### Crystals of space group P2_1/m compared by shear modulus and minimum optical phonon frequency

For 10 crystals of space group P2_1/m, the table gives shear modulus and minimum optical phonon frequency. The values come from MACE-MPA-0 calculations that I run in MACE.

```
crystal,shear modulus (GPa),min. optical phonon at Γ (cm⁻¹)
Cu2AgSn,23.3,62.03
Co2PdPt,83.8,67.74
CoCuAg,44.4,70.05
PdIrSi2,77.8,78.54
Hf2NiPtSi2,91.9,82.81
Zr2NiPtSi2,90.4,89.85
Pd3Ir,76.7,90.93
Ti2NiPtSi2,90.7,96.67
Ti3CN2,196.5,163.57
MnFeB2,178.7,189.62
```

Crystals with a higher shear modulus mostly have a higher minimum optical phonon frequency as well, though not without exception. Compare Co2PdPt with Pd3Ir. The shear modulus is 83.8 GPa for Co2PdPt and 76.7 GPa for Pd3Ir. The minimum optical phonon frequency is 67.74 cm⁻¹ and 90.93 cm⁻¹. So Co2PdPt has the higher shear modulus and yet the lower minimum optical phonon frequency.